Below are 6 crystals that contain nitrogen. We calculated their effective electron mass and band gap with PBEsol, using CP2K. The crystal structures were relaxed beforehand with another method, LDA. The mean atomic mass is taken from the formula. It is not a result of the calculations.

| crystal | structure | electron mass (mₑ) | band gap (eV) | mean atomic mass (u) |
|---|---|---|---|---|
| Al4InBN6 | P3m1 | 0.527 | 1.46 | 26 |
| Si2GeN4 | Pm | 0.492 | 3.94 | 26 |
| KTlH4N2 | Pm | 0.479 | 0.72 | 34 |
| KNaH4N2 | Pm | 0.407 | 2.01 | 12 |
| RbKH4N2 | Pm | 0.401 | 2.21 | 20 |
| Al4GaInN6 | P3m1 | 0.355 | 1.59 | 31 |

Of all crystals in the table, Al4InBN6 has the largest effective electron mass (0.527 mₑ). Al4GaInN6 has the smallest effective electron mass (0.355 mₑ). Effective electron mass and band gap seem unrelated in this set of crystals. Neither follows the other in a clear way.